Here we have calculated the band gap and mean nearest-neighbour distance for 15 crystals of space group C2/c, using r2SCAN as the method and the unnamed code as the program, and collected the results in a table.

\begin{tabular}{lrr}
\hline
crystal & band gap (eV) & mean nearest-neighbour distance (Å) \\
\hline
LiNbO3 & 4.1 & 1.937 \\
ScAlGaN3 & 2.4 & 2.067 \\
V2O5 & 1.6 & 1.689 \\
Sc2GaN3 & 1.3 & 2.175 \\
V2S5 & 0.3 & 2.142 \\
AuO & 0.0 & 2.019 \\
HfZn3AlGa2 & 0.0 & 2.746 \\
Cu6Sn5 & 0.0 & 2.591 \\
SiGe & 0.0 & 2.372 \\
Ga2Co3GeSn & 0.0 & 2.425 \\
Mn5Ge2 & 0.0 & 2.574 \\
ScPS2 & 0.0 & 2.272 \\
ScAsS2 & 0.0 & 2.509 \\
ScSbS2 & 0.0 & 2.577 \\
ScBiS2 & 0.0 & 2.611 \\
\hline
\end{tabular}

Reading down the column, we find that the mean nearest-neighbour distance is largest for HfZn3AlGa2, at 2.746 Å, and smallest for V2O5, at 1.689 Å. The mean nearest-neighbour distance and the band gap generally move in opposite directions here: where the mean nearest-neighbour distance is larger, the band gap is usually smaller.

We should not expect the rule to hold for every pair. For Sc2GaN3 and AuO, the mean nearest-neighbour distance values are 2.175 Å and 2.019 Å, so Sc2GaN3 has the larger one, but the band gap values are 1.3 eV and 0.0 eV, and the band gap of Sc2GaN3 is larger. If we follow one element down its group while keeping everything else fixed, as in ScPS2 2.272 Å, ScAsS2 2.509 Å, ScSbS2 2.577 Å, ScBiS2 2.611 Å, the mean nearest-neighbour distance goes up at each step.